For 9 crystals that contain ruthenium, the Debye temperature, minimum optical phonon frequency, shear modulus and c-axis phonon-limited resistivity at 300 K were calculated with PBEsol, using the unnamed code, and are summarised in the table.

```
crystal    structure  elastic Debye temperature (K)  min. optical phonon at Γ (cm⁻¹)  shear modulus (GPa)  c-axis phonon-limited resistivity at 300 K (μΩ cm)
Al3NiIrRu       P3m1                            440                            155.4                89.18                                                   9
PtRu5            R32                            499                            140.1               184.62                                                  11
Al3CuRu2      P4/mmm                            526                            118.1               102.93                                                  13
NiRu5          P-6m2                            538                             83.8               175.36                                                  14
NbCo2Ru       P4/mmm                            520                            162.7               136.71                                                  14
RuMoGe         P-6m2                            429                             99.3               101.96                                                  15
Ru3WSi2       P4/mmm                            494                             82.6               141.02                                                  36
Zr2RuB      P6_3/mmc                            325                             69.0                45.46                                                  63
Nb3AlRu2      P4/mmm                            385                             90.6                74.20                                                 102
```

The minimum optical phonon frequency and the c-axis phonon-limited resistivity at 300 K tend to move in opposite directions, a higher minimum optical phonon frequency usually being accompanied by a lower c-axis phonon-limited resistivity at 300 K. One departure from this is found for NbCo2Ru compared with PtRu5. The minimum optical phonon frequency is higher for NbCo2Ru (162.7 cm⁻¹ against 140.1 cm⁻¹), but the c-axis phonon-limited resistivity at 300 K is higher (14 μΩ cm against 11 μΩ cm). For Nb3AlRu2, a higher minimum optical phonon frequency is obtained than for Ru3WSi2 (90.6 cm⁻¹ against 82.6 cm⁻¹). Even so, the c-axis phonon-limited resistivity at 300 K of Nb3AlRu2 (102 μΩ cm) is higher than that of Ru3WSi2 (36 μΩ cm), so this pair runs counter to the tendency as well. Values of the c-axis phonon-limited resistivity at 300 K range from 9 μΩ cm for Al3NiIrRu to 102 μΩ cm for Nb3AlRu2.